Here are 10 crystals of four elements. Their minimum direct gaps were calculated with rSCAN in GPAW 26.7.0. Geometries come from an earlier relaxation with PBEsol. Only the mean atomic mass is not a calculated value. It follows from the formula.

```
crystal             mean atomic mass (u)  minimum direct gap (eV)
Li2HfNiS4 (P2/m)                      47                    0.329
Na2SnPbI6 (P4/mmm)                   113                    0.696
AlBSbAs (R3m)                         59                    1.444
AlInAsP (Pmm2)                        62                    1.565
SiGeSn2O8 (Cmm2)                      39                    2.153
SrLi2PbH6 (P4/mmm)                    31                    2.798
Ba3HfAl2O8 (Cm)                       55                    3.556
La4LuYO9 (Cm)                         64                    4.417
ScHf2TaO8 (I-4)                       59                    4.440
ZrHfSi2O8 (I-4m2)                     38                    5.715
```

In this set, the minimum direct gap shows no clear trend with the mean atomic mass.